### Films that contain arsenic: density of states near the Fermi level and maximum atomic spin moment

Below, 10 films that contain arsenic are listed together with their density of states near the Fermi level and maximum atomic spin moment. All values were obtained from calculations with r2SCAN in the unnamed code. The geometries were taken from an earlier relaxation with PBEsol.

| crystal | crystal structure | film | DOS within 0.2 eV of the Fermi level (states/eV per atom) | max. spin moment of an atom (μB) |
|---|---|---|---|---|
| EuFe2As2(101) | I4/mmm | 11.0 Å | 0.876 | 6.724 |
| Mn3As2(010) | C2/m | 3.5 Å | 0.692 | 3.513 |
| BaCr2As2(101) | I4/mmm | 11.4 Å | 0.559 | 3.267 |
| Ba3Mn6As2P4(101) | – | 11 Å, As at the surface | 0.501 | 3.123 |
| MnCrAs2(010) | – | 12 Å, Cr at the surface | 0.563 | 2.974 |
| VMn2CrAs4(010) | – | 12 Å, V at the surface | 0.721 | 2.695 |
| Mn2CrMoAs4(010) | – | 12 Å, Mo at the surface | 0.597 | 2.678 |
| Mn2CrFeAs4(010) | – | 12 Å, Fe at the surface | 0.567 | 2.659 |
| LaYMn2As2(100) | – | 8 Å, Y at the surface | 0.856 | 2.595 |
| Th2Co3NiAs4(100) | – | 8 Å, Ni at the surface | 0.498 | 0.905 |

The density of states near the Fermi level shows no clear dependence on the maximum atomic spin moment among these crystals. VMn2CrAs4(010) and Mn2CrFeAs4(010) are nearly alike in maximum atomic spin moment (2.695 μB and 2.659 μB) yet differ clearly in density of states near the Fermi level (0.721 states/eV per atom and 0.567 states/eV per atom). Among the crystals listed, EuFe2As2(101) has the largest maximum atomic spin moment, at 6.724 μB, and Th2Co3NiAs4(100) the smallest, at 0.905 μB.